## Crystals that contain cobalt: maximum atomic spin moments from calculation

We calculated the maximum atomic spin moments of 9 crystals that contain cobalt using HSE03 as implemented in the unnamed plane-wave code. The table below collects the values. The structures used here had first been relaxed with PBEsol. The average atomic mass came from the formula alone, not from the calculations.

| crystal | max. spin moment of an atom (μB) | mean atomic mass (u) |
|---|---|---|
| GaCo3Ge2 (P6/mmm) | 0.482 | 65.3 |
| Co3Se4 (C2/m) | 1.146 | 70.4 |
| Co3O4 (Fd-3m) | 2.425 | 34.4 |
| Rb2CoSe2 (Ibam) | 2.478 | 77.6 |
| Cs2CoSe2 (Ibam) | 2.483 | 96.5 |
| LiNbCoO4 (P4_322) | 2.590 | 31.8 |
| MgCoO2 (R-3m) | 2.623 | 28.8 |
| LiCo2O4 (Imma) | 2.983 | 27.0 |
| MnCoC2O6 (R-3) | 4.259 | 23.4 |

Where the mean atomic mass was higher, the maximum atomic spin moment was usually smaller. Not every pair followed this tendency. Cs2CoSe2 had the higher mean atomic mass (96.5 u against 65.3 u for GaCo3Ge2), yet its maximum atomic spin moment was larger: 2.483 μB against 0.482 μB.

The 5 crystals that contain oxygen had a mean maximum atomic spin moment of 2.976 μB, the rest one of 1.647 μB. The largest maximum atomic spin moment belonged to MnCoC2O6 (4.259 μB), the smallest to GaCo3Ge2 (0.482 μB).